## Minimum direct gap and electron affinity of films with (001) faces, calculated values

This entry collects the minimum direct gap and electron affinity of 13 films with (001) faces. The values are results of PBEsol calculations performed with CP2K. All structures used here were first relaxed with r2SCAN.

```
crystal       crystal structure              film  minimum direct gap (eV)  electron affinity (eV)
YNbO4(001)                 P2/c            10.5 Å                    3.560                    3.84
RuS2(001)                  Pa-3             5.6 Å                    0.843                    4.33
LuAgSe2(001)         P2_12_12_1             6.7 Å                    2.461                    3.87
HfO2(001)              P4_2/mnm             9.6 Å                    3.975                    2.00
NbAlO4(001)                C2/m            12.3 Å                    3.303                    3.69
Si3Ge2(001)                C2/m  10.7 Å, H-capped                    1.257                    3.65
Hf2N2O(001)                C2/c             9.6 Å                    1.037                    1.82
SrZrO3(001)                Pnma             8.6 Å                    3.550                    2.21
SiGeO4(001)             P-42_1m            16.7 Å                    0.986                    5.43
BiPO4(001)                 Cmcm            14.4 Å                    3.865                    3.29
Li4PH(001)               I4_1/a             6.0 Å                    1.656                    1.86
SiO2(001)                  C2/c             3.4 Å                    4.867                    3.65
BaO2(001)                I4/mmm            10.1 Å                    2.220                    2.19
```

The largest minimum direct gap in the table belongs to SiO2(001) (4.867 eV). The smallest is that of RuS2(001) (0.843 eV). The electron affinity and the minimum direct gap do not appear to be related in any systematic way here.